Calculations with HSE06 in the unnamed code provided the densities of states near the Fermi level of 13 crystals that contain gallium, which are listed in the table below. The mean atomic mass follows from the chemical formula, so it does not depend on the calculations.

```
crystal    structure  DOS within 0.2 eV of the Fermi level (states/eV per atom)  mean atomic mass (u)
AlGa3Bi3N       Pmm2                                                      0.365                 109.6
LaGa3Pt         I4mm                                                      0.346                 108.6
GaTe       rock salt                                                      0.365                  98.7
SrGa3Pt         I4mm                                                      0.338                  98.4
MgGa3Pt         I4mm                                                      0.254                  85.7
Sr3GaO         Pm-3m                                                      0.712                  69.7
GaMo2C           R3m                                                      0.356                  68.4
Ti2GaMo       P4/mmm                                                      0.428                  65.4
VGa             Cmcm                                                      0.234                  60.3
Ga3BAs3N          Cm                                                      0.027                  57.3
GaP        rock salt                                                      0.466                  50.3
Ga2PN         P4/mmm                                                      0.306                  46.1
V2GaC       P6_3/mmc                                                      0.415                  45.9
```

Among these crystals, Sr3GaO has the highest density of states near the Fermi level, at 0.712 states/eV per atom, and Ga3BAs3N the lowest, at 0.027 states/eV per atom. Knowing the mean atomic mass of a crystal in this table gives no clear indication of its density of states near the Fermi level. Of the crystals in the table, 3 contain nitrogen. Their mean density of states near the Fermi level is 0.233 states/eV per atom, against 0.391 states/eV per atom for the others.